Computed defect formation energy and density of states near the Fermi level for point defects in crystals that contain tellurium

The table gives the defect formation energy and density of states near the Fermi level calculated for 16 point defects in crystals that contain tellurium. The calculations were performed with VASP at the PBE+D3(BJ) level.

```
crystal     crystal structure                                                       defect  defect formation energy (eV)  DOS within 0.4 eV of the Fermi level (states/eV per atom)
VGaTe4                   P2/m                                  V vacancy, cell of 23 atoms                          2.06                                                      0.674
VMoTe3S                  P3m1                                 Mo vacancy, cell of 23 atoms                          2.87                                                      0.595
NbTeSe                   P3m1                            Nb interstitial, cell of 37 atoms                         -1.04                                                      0.563
ZrTi2SnTe8               P2/m                          Te-on-Ti antisite, cell of 24 atoms                          2.51                                                      0.511
PtSnTe4                  P2/m                                 Sn vacancy, cell of 23 atoms                          1.41                                                      0.437
ZrTe2               CdI2 type                                 Te vacancy, cell of 26 atoms                          1.53                                                      0.434
BaZrTe6                  Amm2                   Te vacancy (site 1 of 6), cell of 31 atoms                          0.29                                                      0.384
VMoTe2S2                 P3m1                                  V vacancy, cell of 23 atoms                          2.88                                                      0.343
Pt3Te2Se4               P-3m1                            Te interstitial, cell of 37 atoms                          3.22                                                      0.340
InSbTe3                   R3m                            Sb interstitial, cell of 36 atoms                          1.65                                                      0.329
Pt3TeSe5                   Cm  Te-on-Pt antisite (next to 5 Se and 1 Te), cell of 27 atoms                          1.55                                                      0.326
ZrTiTeSe3                  Pm                          Zr-on-Ti antisite, cell of 24 atoms                         -0.63                                                      0.326
Sn2TeS3                  P3m1                    S vacancy (site 1 of 3), cell of 23 atoms                          1.81                                                      0.288
HfTeS                    P3m1                                 Hf vacancy, cell of 26 atoms                          4.55                                                      0.274
BiSb3Te6                   Cm                   Te vacancy (site 4 of 6), cell of 29 atoms                          1.27                                                      0.265
ZrHfTe2S2                P3m1                          Hf-on-Zr antisite, cell of 24 atoms                          0.07                                                      0.210
```

No clear relation between the density of states near the Fermi level and the defect formation energy is apparent in this table. The lowest density of states near the Fermi level is obtained for the Hf-on-Zr antisite in ZrHfTe2S2, with 0.210 states/eV per atom, and the highest for the V vacancy in VGaTe4, with 0.674 states/eV per atom.

Neutral defects are assumed throughout, and the pure elements serve as the reservoir with which atoms are exchanged.